### Crystals that contain selenium: calculated Poisson's ratio and transverse speed of sound

For 8 crystals that contain selenium I computed the Poisson's ratio and transverse speed of sound with PBE. The calculations were carried out in GPAW, and the table summarizes the results.

<table>
<tr><th>crystal</th><th>Poisson's ratio</th><th>transverse speed of sound (km/s)</th></tr>
<tr><td>Hg4TeSe2S (P3m1)</td><td>0.3557</td><td>1.33</td></tr>
<tr><td>In2CdSe4 (spinel)</td><td>0.3503</td><td>1.72</td></tr>
<tr><td>ZnHgSeS (R3m)</td><td>0.3343</td><td>1.76</td></tr>
<tr><td>ZnCd2Te2Se (P3m1)</td><td>0.3229</td><td>1.73</td></tr>
<tr><td>LiGaSeS (P3m1)</td><td>0.3051</td><td>2.34</td></tr>
<tr><td>ScSe (rock salt)</td><td>0.2933</td><td>2.81</td></tr>
<tr><td>CdPb3Se4 (Pm-3m)</td><td>0.2755</td><td>1.83</td></tr>
<tr><td>RuSe2 (Pa-3)</td><td>0.2260</td><td>3.43</td></tr>
</table>

Of the crystals in the table, Hg4TeSe2S has the highest Poisson's ratio, 0.3557, and RuSe2 has the lowest, 0.2260. On the whole, the Poisson's ratio falls as the transverse speed of sound rises: where the transverse speed of sound is higher, the Poisson's ratio is mostly lower. This does not hold for ZnHgSeS and ZnCd2Te2Se. Although ZnHgSeS has the higher transverse speed of sound (1.76 km/s against 1.73 km/s), its Poisson's ratio (0.3343) is higher than that of ZnCd2Te2Se (0.3229). Splitting the table, the 3 crystals that contain sulfur average 0.3317 in Poisson's ratio, while the others average 0.2936.